### Crystals of space group R3m that contain carbon: maximum zone-centre phonon frequency without LO shift and shear modulus

This entry collects the maximum zone-centre phonon frequency without LO shift and shear modulus of 10 crystals of space group R3m that contain carbon. The values are results of SevenNet-0 calculations performed with SevenNet.

```
crystal     max. phonon at Γ, no LO shift (cm⁻¹)  shear modulus (GPa)
Si3GeSnC3                                  849.7                 57.1
Si4GeC5                                    840.4                115.8
NbSi6C7                                    837.3                102.8
TaSi4C5                                    818.3                 97.1
Si3C                                       682.7                 44.7
Sc2Al2SiC2                                 680.4                 17.0
HfTa2Nb2C5                                 627.6                134.5
ZrHf2CN                                    576.9                 55.6
Hf4TiCN4                                   563.8                107.9
ZrMoCN                                     535.8                 48.3
```

The values of maximum zone-centre phonon frequency without LO shift lie between 535.8 cm⁻¹, found for ZrMoCN, and 849.7 cm⁻¹, found for Si3GeSnC3. Within this set of crystals, the shear modulus shows no evident dependence on the maximum zone-centre phonon frequency without LO shift.